## Maximum zone-centre phonon frequency without LO shift and refractive index for a set of crystals that contain nitrogen

For 11 crystals that contain nitrogen, the table gives maximum zone-centre phonon frequency without LO shift and refractive index as calculated with PBE in the unnamed plane-wave code.

\begin{tabular}{lrrr}
\hline
crystal & structure & max. phonon at Γ, no LO shift (cm⁻¹) & long-wavelength refractive index \\
\hline
YScGa2N4 & Cm & 611 & 3.118 \\
Y3In2N5 & R-3m & 552 & 3.011 \\
Zr3Si3N8 & Imm2 & 897 & 2.801 \\
ScBN2 & P3m1 & 1103 & 2.675 \\
ScAl3N4 & Pm-3m & 687 & 2.571 \\
InAlN2 & Cm & 681 & 2.482 \\
ZnSiN2 & Pna2\_1 & 907 & 2.278 \\
Si4GeSnN8 & Pm & 1039 & 2.184 \\
BN & wurtzite & 1110 & 2.150 \\
Si5GeN8 & Pm & 1017 & 2.102 \\
AgNO3 & R-3c & 1260 & 1.880 \\
\hline
\end{tabular}

A higher maximum zone-centre phonon frequency without LO shift tends to go with a lower refractive index. Compare ScBN2 with ZnSiN2: maximum zone-centre phonon frequency without LO shift 1103 cm⁻¹ against 907 cm⁻¹, refractive index 2.675 against 2.278. The maximum zone-centre phonon frequency without LO shift of ScBN2 is higher, and still its refractive index is higher. One more counterexample is given by Zr3Si3N8 and InAlN2. The maximum zone-centre phonon frequency without LO shift of Zr3Si3N8, 897 cm⁻¹, is higher than the 681 cm⁻¹ of InAlN2, yet the refractive index of Zr3Si3N8, 2.801, is higher than the 2.482 of InAlN2. At 1260 cm⁻¹, the maximum zone-centre phonon frequency without LO shift of AgNO3 is the highest in the table. At 552 cm⁻¹, that of Y3In2N5 is the lowest.